**Films with (0001) faces: band gap, electron affinity and ionisation energy**

The table below lists 12 films with (0001) faces with their band gap, electron affinity and ionisation energy, all calculated with PBEsol in Quantum ESPRESSO 7.5.

| crystal | crystal structure | film | band gap (eV) | electron affinity (eV) | ionisation energy (eV) |
|---|---|---|---|---|---|
| Li2MgPb(0001) | P6_3/mmc | 4.3 Å | 0.249 | 2.6 | 2.82 |
| Sr3GaN3(0001) | P6_3/m | 8.1 Å | 0.702 | 2.8 | 3.51 |
| C(0001) | P6_3/mmc | 8.3 Å, H-capped | 2.717 | 0.9 | 3.57 |
| SiSn(0001) | P6_3/mmc | 6.9 Å, H-capped | 0.692 | 4.0 | 4.66 |
| Cu3AuO2(0001) | R-3m | 8.7 Å | 0.296 | 5.1 | 5.35 |
| In2S3(0001) | R-3c | 5.9 Å | 1.323 | 4.6 | 5.92 |
| Al2S3(0001) | R-3c | 5.4 Å | 1.971 | 4.0 | 5.96 |
| MgSnO3(0001) | R-3 | 14.1 Å | 2.896 | 3.3 | 6.15 |
| In2O3(0001) | R-3c | 14.5 Å | 1.248 | 5.1 | 6.39 |
| LiNbO3(0001) | R-3 | 9.4 Å | 4.047 | 2.7 | 6.78 |
| Ga2O3(0001) | – | 9 Å, Ga at the surface | 2.902 | 4.0 | 6.94 |
| ZnSnO3(0001) | R-3 | 18.7 Å | 1.720 | 5.2 | 6.94 |

Sr3GaN3(0001) and C(0001) have nearly the same ionisation energy (3.51 eV and 3.57 eV), but clearly different band gaps: 0.702 eV and 2.717 eV. There is a tendency for the band gap to be larger where the ionisation energy is higher. In2O3(0001) and C(0001) go against this: the ionisation energy of In2O3(0001) is higher (6.39 eV against 3.57 eV), yet its band gap is smaller (1.248 eV against 2.717 eV). For the 6 crystals that contain oxygen, the mean ionisation energy comes to 6.42 eV, compared with 4.41 eV for all other entries.